The values in this table come from r2SCAN calculations in the unnamed plane-wave code and cover the birefringence and formation energy of 19 crystals of four elements.

```
crystal              birefringence, extraordinary less ordinary index  formation energy (eV/atom)
Sr2ZrPdO6 (Fm-3m)                                              0.0000                       -2.62
YV2GaO8 (I-4)                                                 -0.1887                       -2.66
BaSrZr2O6 (I-42m)                                              0.0205                       -3.58
Sr2LaNbO6 (Fm-3m)                                              0.0000                       -3.15
CsKNb2O6 (R3m)                                                -0.1564                       -2.64
Ba2SiGeO6 (Fm-3m)                                              0.0000                       -2.52
Sr2SiGeO6 (Fm-3m)                                              0.0000                       -2.72
Cs2AgSbCl6 (Fm-3m)                                             0.0000                       -1.53
GaAgSiSe4 (I-4)                                               -0.0070                       -0.53
Ti4Pd3PtGe4 (P-43m)                                            0.0000                       -0.75
Li4Zn4AsP3 (P-43m)                                             0.0000                       -0.65
Cd2SiGeN4 (I-4)                                               -0.0478                       -0.41
Rb2KTa3O9 (P3m1)                                              -0.0340                       -2.86
KNaNb2O6 (R3m)                                                -0.0938                       -2.75
YV2AlO8 (I-4)                                                 -0.1459                       -2.86
Li2TaNbO6 (R3)                                                -0.0192                       -2.87
CuSeCN (P6_3mc)                                                0.4359                        0.23
NaTi2BiO6 (R3)                                                -0.2166                       -2.64
Ba3MgNb2O9 (P-3m1)                                            -0.0331                       -3.22
```

We find no clear link between the birefringence and the formation energy in this set. The highest birefringence belongs to CuSeCN (0.4359), the lowest to NaTi2BiO6 (-0.2166).